A table of density and lattice parameter a for crystals of space group Pm-3m that contain nitrogen

The values in the table are the density and lattice parameter a of 13 crystals of space group Pm-3m that contain nitrogen, each calculated with PBEsol in Quantum ESPRESSO 7.5.

```
crystal   density (g/cm³)  a (Å)
Ba3BiN              6.359  5.494
Ba3PN               5.013  5.329
La3YN4              6.786  5.161
La3YN               6.381  5.133
Sc4SeN3             4.685  4.742
GaHg3N             11.040  4.689
Hf4CN3             13.760  4.525
HfNb3CN3            9.797  4.425
V3InN4              6.929  4.265
Mg3AsN              3.606  4.208
V4N                 6.172  3.884
Mn3GaN              7.986  3.725
GaFe3N              8.416  3.674
```

No crystal in the table exceeded the density of Hf4CN3, which came to 13.760 g/cm³, and none fell below the 3.606 g/cm³ of Mg3AsN. In this table, the lattice parameter a and the density showed no clear relation to each other. Sc4SeN3 and GaHg3N had nearly the same lattice parameter a, 4.742 Å and 4.689 Å, but clearly different densities: 4.685 g/cm³ and 11.040 g/cm³.